Let's start with the table. It has 7 crystals of three elements, and the net spin moment per atom, density of states near the Fermi level and Fermi velocity for each come from calculations with r2SCAN in GPAW. We took the structures as relaxed with PBE and then ran the calculations on them.

| crystal | structure | net moment per atom (μB) | DOS within 0.2 eV of the Fermi level (states/eV per atom) | mean Fermi velocity (×10⁵ m/s) |
|---|---|---|---|---|
| CrTlS2 | R3m | 0.731 | 0.25 | 2.236 |
| NiMoSi | half-Heusler | 0.625 | 0.42 | 1.740 |
| MnMoP2 | P-3m1 | 0.539 | 0.47 | 4.027 |
| NbMn2Al | Heusler | 1.025 | 0.56 | 2.983 |
| MnGaNi2 | Heusler | 1.190 | 0.71 | 4.116 |
| MnInNi2 | Heusler | 1.223 | 0.72 | 4.303 |
| MnTlNi2 | Heusler | 1.227 | 0.74 | 4.249 |

For net spin moment per atom, the two ends are MnTlNi2 at 1.227 μB and MnMoP2 at 0.539 μB. There's a tendency here. Where the net spin moment per atom is larger, the density of states near the Fermi level is usually higher as well. If you compare CrTlS2 with MnMoP2, it goes against the trend. CrTlS2 has the larger net spin moment per atom (0.731 μB against 0.539 μB), and still its density of states near the Fermi level (0.25 states/eV per atom) is lower than that of MnMoP2 (0.47 states/eV per atom). Now follow one series down a group of the periodic table: MnGaNi2 1.190 μB, MnInNi2 1.223 μB, MnTlNi2 1.227 μB. The net spin moment per atom goes up at each step.